For each of 8 point defects in crystals that contain nickel, the table lists the substitution energy, distance to the site's neighbours and change in volume per atom. These are computed values, obtained with PET-OMat-S as implemented in UPET.

| crystal | crystal structure | defect | substitution energy (eV) | mean distance to neighbours (Å) | change in volume (%) |
|---|---|---|---|---|---|
| FeNi4Pd2Pt | P4mm | Ir-doped, cell of 32 atoms | 0.64 | 2.64 | -0.252 |
| FeNi6Pt | P4/mmm | Ag-doped, cell of 32 atoms | 0.95 | 2.60 | 0.327 |
| TaNi5 | F-43m | Cu-doped, cell of 24 atoms | 0.06 | 2.77 | 0.386 |
| Al4Ni3Rh | P4/mmm | Cu-doped, cell of 32 atoms | 0.82 | 2.52 | 0.573 |
| Al4CoNiRu2 | R-3m | Mo-doped, cell of 32 atoms | 2.09 | 2.59 | 1.059 |
| NiCu | P4/mmm | Mo-doped, cell of 32 atoms | -0.37 | 2.53 | 1.182 |
| TiCoNiSi6 | P3m1 | Ru-doped, cell of 36 atoms | 0.69 | 2.42 | 1.707 |
| FeNi4 | I4/m | Ag-doped, cell of 30 atoms | 1.16 | 2.58 | 2.084 |

There is a tendency for the change in volume per atom to be smaller when the distance to the site's neighbours is larger. One exception is Ag-doped FeNi4. Its distance to the site's neighbours is larger than that of Cu-doped Al4Ni3Rh (2.58 Å against 2.52 Å), and still its change in volume per atom, at 2.084 %, is larger than that of Cu-doped Al4Ni3Rh, at 0.573 %. All defects considered here are neutral. Their energies refer to atoms exchanged with the pure elements.